Below are the band gap and electron affinity of 6 films that contain phosphorus, obtained from PBE+D3(BJ) calculations in GPAW. Structural relaxation preceded these calculations and used PBEsol.

```
crystal,crystal structure,film,band gap (eV),electron affinity (eV)
NaPF6(001),Fm-3m,11.7 Å,7.1,2.2
BP(10-10),wurtzite,13.8 Å,0.5,4.5
InBP2(11-20),R3m,3.6 Å,1.2,4.2
GaP(110),zinc blende,15.4 Å,1.1,4.1
AlGa2As2P(11-20),P3m1,4.0 Å,1.8,3.7
AlInAsP(11-20),R3m,16.3 Å,0.9,4.0
```

Among these crystals, the electron affinity is largest for BP(10-10) (4.5 eV) and smallest for NaPF6(001) (2.2 eV). Ordered by band gap, the crystals fall roughly into the reverse order of electron affinity. Compared with AlInAsP(11-20), InBP2(11-20) has a larger band gap (1.2 eV against 0.9 eV) but a larger electron affinity (4.2 eV against 4.0 eV), contrary to the trend.